## Films with (010) faces that contain arsenic: computed density of states near the Fermi level, work function, band gap and surface energy

For 8 films with (010) faces that contain arsenic, the density of states near the Fermi level, work function, band gap and surface energy were obtained from PBEsol calculations carried out in VASP 6.6.1, and the results are compiled below.

| crystal | crystal structure | film | DOS within 0.2 eV of the Fermi level (states/eV per atom) | work function (eV) | band gap (eV) | surface energy (J/m²) |
|---|---|---|---|---|---|---|
| MnCrAs2(010) | Pmc2_1 | 12.2 Å | 0.70 | 3.85 | 0.00 | 2.3 |
| In2SbAs(010) | Cm | 8.5 Å | 0.43 | 4.36 | 0.00 | 0.4 |
| HfMoAs2(010) | Imm2 | 7.1 Å | 0.70 | 4.46 | 0.00 | 1.9 |
| Al2SbAs(010) | Cm | 13.2 Å | 0.43 | 4.23 | 0.00 | 0.6 |
| Co2AsP(010) | Pmn2_1 | 15.6 Å | 0.65 | 4.84 | 0.00 | 1.9 |
| Ta2Mo2AsP3(010) | Cm | 5.0 Å | 0.84 | 4.62 | 0.00 | 2.7 |
| GaIn2AsN2(010) | Imm2 | 7.5 Å | 0.18 | 4.23 | 0.00 | 0.9 |
| In2WMoAs2(010) | C2/m | 8.3 Å | 0.63 | 4.20 | 0.00 | 1.1 |

A broad positive correlation between surface energy and density of states near the Fermi level is observed, with a higher surface energy mostly going together with a higher density of states near the Fermi level. One counterexample is found in GaIn2AsN2(010), whose surface energy is higher than that of In2SbAs(010) (0.9 J/m² against 0.4 J/m²) while its density of states near the Fermi level is lower (0.18 states/eV per atom against 0.43 states/eV per atom).